## Density and maximum zone-centre phonon frequency without LO shift for a set of crystals that contain hafnium

Below are 11 crystals that contain hafnium with their density and maximum zone-centre phonon frequency without LO shift. The values come from PET-OMAD-S calculations run in UPET. The mean atomic mass is not a calculated result. It follows from the chemical formula.

```
crystal    structure  density (g/cm³)  mean atomic mass (u)  max. phonon at Γ, no LO shift (cm⁻¹)
HfSi4CN8          Pm            4.578                  29.6                                1156.7
HfSi5C6         P3m1            4.821                  32.6                                 886.2
HfTiGe2O8       Immm            6.636                  41.6                                 807.6
Zr2HfWC4          Cm           10.423                  74.1                                 685.0
HfTaC2            Cm           13.840                  95.9                                 661.7
Hf4CN3          C2/c           13.764                  96.0                                 646.4
ZrHfTi2N4        R3m            8.369                  52.7                                 581.5
ZrHf3N2         Amm2           11.885                 109.1                                 546.2
Hf3InN4        Pm-3m           12.463                  88.3                                 494.3
Hf3Ge5Sn2        R3m            6.783                 113.6                                 225.2
BaHfPt2         Amm2           11.685                 176.5                                 150.1
```

There is a broad trend in the table. A higher mean atomic mass tends to go with a lower maximum zone-centre phonon frequency without LO shift, though not in every case. Not every crystal fits. HfTaC2 has the higher mean atomic mass (95.9 u, against 52.7 u for ZrHfTi2N4) but the higher maximum zone-centre phonon frequency without LO shift (661.7 cm⁻¹, against 581.5 cm⁻¹).

Hf4CN3 and Hf3InN4 also go against the tendency. Hf4CN3 has the higher mean atomic mass (96.0 u against 88.3 u), yet its maximum zone-centre phonon frequency without LO shift is higher than that of Hf3InN4: 646.4 cm⁻¹ against 494.3 cm⁻¹. Taken as a group, the 5 crystals that contain carbon have a mean maximum zone-centre phonon frequency without LO shift of 807.2 cm⁻¹. The remaining crystals have a mean of 467.5 cm⁻¹.